Effective electron mass and band gap of crystals that contain gallium

Below are the effective electron mass and band gap of 14 crystals that contain gallium, all computed with PBE+D3(BJ) using VASP.

```json
[
  {"crystal": "AlGa3SeS3 (P3m1)", "electron mass (mₑ)": 0.520, "band gap (eV)": 1.41},
  {"crystal": "Al2Ga9InSe3S9 (P31m)", "electron mass (mₑ)": 0.198, "band gap (eV)": 1.43},
  {"crystal": "Ga4SeS3 (P-6m2)", "electron mass (mₑ)": 0.180, "band gap (eV)": 1.28},
  {"crystal": "AlGa9In2Se3S9 (P31m)", "electron mass (mₑ)": 0.180, "band gap (eV)": 1.29},
  {"crystal": "Al2Ga2Te2SeS (P3m1)", "electron mass (mₑ)": 0.162, "band gap (eV)": 0.73},
  {"crystal": "Ga6TeSe2S3 (Cm)", "electron mass (mₑ)": 0.159, "band gap (eV)": 0.96},
  {"crystal": "Ga12TeSe6S5 (P31m)", "electron mass (mₑ)": 0.146, "band gap (eV)": 1.00},
  {"crystal": "AlGa3Te2Se2 (Cm)", "electron mass (mₑ)": 0.132, "band gap (eV)": 0.47},
  {"crystal": "Ga4In4Se5S3 (Pm)", "electron mass (mₑ)": 0.119, "band gap (eV)": 0.63},
  {"crystal": "GaIn3Se2S2 (Pm)", "electron mass (mₑ)": 0.117, "band gap (eV)": 0.54},
  {"crystal": "AlGa2InS6 (R3)", "electron mass (mₑ)": 0.114, "band gap (eV)": 0.95},
  {"crystal": "Ga6Te2Se3S (P321)", "electron mass (mₑ)": 0.107, "band gap (eV)": 0.61},
  {"crystal": "Ga3InSe4 (Pm)", "electron mass (mₑ)": 0.092, "band gap (eV)": 0.54},
  {"crystal": "GaInS3 (R3c)", "electron mass (mₑ)": 0.069, "band gap (eV)": 0.37}
]
```

The effective electron mass ranges from 0.069 mₑ for GaInS3 to 0.520 mₑ for AlGa3SeS3. Crystals with a larger band gap mostly have a larger effective electron mass as well. AlGa2InS6 goes against this: its band gap is larger than that of AlGa3Te2Se2 (0.95 eV against 0.47 eV), yet its effective electron mass is smaller (0.114 mₑ against 0.132 mₑ).